Listed below are 7 point defects in crystals that contain tellurium with their change in volume per atom, maximum gap near the Fermi level and distance to the site's neighbours. These are calculated values, obtained with PBE in GPAW.

```
crystal,crystal structure,defect,change in volume (%),max. gap near the Fermi level (eV),mean distance to neighbours (Å)
Cs2TeCl6,Fm-3m,"Tl-doped, cell of 36 atoms",-1.650,2.7,3.73
ZnTe,R3m,"6.25% Cl, +2% biaxial strain in the (111) plane",-0.402,0.8,2.83
PbTe,rock salt,"Ag-doped, cell of 32 atoms",-2.173,0.7,3.15
Tl3SbTe3,R3m,8.33% Zn,0.696,0.5,3.89
Zn2TeSe,P3m1,25% Al,3.443,0.3,2.61
GeTe,R3m,6.25% Sb,0.815,0.3,3.06
Zn4Te2SeS,P3m1,"Cd-doped, cell of 32 atoms",1.469,0.3,2.69
```

Crystals with a larger change in volume per atom tend, on the whole, to have a smaller maximum gap near the Fermi level. This does not hold for Tl-doped Cs2TeCl6 and Ag-doped PbTe. The change in volume per atom of Tl-doped Cs2TeCl6 is larger, at -1.650 % against -2.173 %, but its maximum gap near the Fermi level is larger, at 2.7 eV against 0.7 eV.